**A table of films with (11-20) faces with their ionisation energy, electron affinity and minimum direct gap**

The following table collects the ionisation energy, electron affinity and minimum direct gap for 17 films with (11-20) faces. Every entry comes from a calculation with PBEsol in GPAW. A relaxation with PBE provided the crystal structures for these calculations.

<table>
<tr><th>crystal</th><th>crystal structure</th><th>film</th><th>ionisation energy (eV)</th><th>electron affinity (eV)</th><th>minimum direct gap (eV)</th></tr>
<tr><td>BN(11-20)</td><td>wurtzite</td><td>7.7 Å</td><td>6.577</td><td>2.65</td><td>4.193</td></tr>
<tr><td>LiNbS3(11-20)</td><td>R3c</td><td>6.3 Å</td><td>6.120</td><td>5.01</td><td>1.172</td></tr>
<tr><td>GaAlN2(11-20)</td><td>P3m1</td><td>9.5 Å</td><td>5.886</td><td>3.63</td><td>2.254</td></tr>
<tr><td>AlInP2(11-20)</td><td>R3m</td><td>4.0 Å</td><td>5.782</td><td>3.76</td><td>2.082</td></tr>
<tr><td>BP(11-20)</td><td>wurtzite</td><td>8.0 Å</td><td>5.662</td><td>4.63</td><td>1.593</td></tr>
<tr><td>HgZnTe2(11-20)</td><td>P3m1</td><td>4.5 Å</td><td>5.525</td><td>3.50</td><td>2.023</td></tr>
<tr><td>Ga2PN(11-20)</td><td>R3m</td><td>7.1 Å</td><td>5.362</td><td>4.41</td><td>1.018</td></tr>
<tr><td>CsRbICl(11-20)</td><td>R3m</td><td>10.2 Å</td><td>5.184</td><td>1.65</td><td>3.534</td></tr>
<tr><td>Al2GaSb2As(11-20)</td><td>P3m1</td><td>4.3 Å</td><td>5.073</td><td>3.52</td><td>1.578</td></tr>
<tr><td>GaAlSb2(11-20)</td><td>P3m1</td><td>8.8 Å</td><td>4.964</td><td>4.02</td><td>1.290</td></tr>
<tr><td>Ga3Sb2As(11-20)</td><td>P3m1</td><td>4.3 Å</td><td>4.878</td><td>3.72</td><td>1.480</td></tr>
<tr><td>AlGaBiSb(11-20)</td><td>R3m</td><td>4.5 Å</td><td>4.809</td><td>3.82</td><td>1.242</td></tr>
<tr><td>GeTe(11-20)</td><td>R3m</td><td>4.2 Å</td><td>4.587</td><td>3.95</td><td>0.802</td></tr>
<tr><td>Si2GeSn(11-20)</td><td>R3m</td><td>8.2 Å, H-capped</td><td>4.476</td><td>3.35</td><td>1.123</td></tr>
<tr><td>RbLuSe2(11-20)</td><td>R-3m</td><td>8.3 Å</td><td>4.473</td><td>2.38</td><td>2.092</td></tr>
<tr><td>Si3Ge(11-20)</td><td>P3m1</td><td>11.7 Å, H-capped</td><td>4.445</td><td>3.27</td><td>1.607</td></tr>
<tr><td>GeSn(11-20)</td><td>R-3m</td><td>8.8 Å, H-capped</td><td>4.378</td><td>4.09</td><td>0.286</td></tr>
</table>

As a rule, a larger minimum direct gap tends to come with a smaller electron affinity in this table, though not in every case. Compare BP(11-20) and Si2GeSn(11-20). BP(11-20) has the larger minimum direct gap, 1.593 eV against 1.123 eV. But its electron affinity, 4.63 eV, is larger than the 3.35 eV of Si2GeSn(11-20). A useful pair to look at is AlInP2(11-20) and RbLuSe2(11-20). With a minimum direct gap of 2.082 eV and 2.092 eV they are close, yet the electron affinity is 3.76 eV for AlInP2(11-20) and 2.38 eV for RbLuSe2(11-20).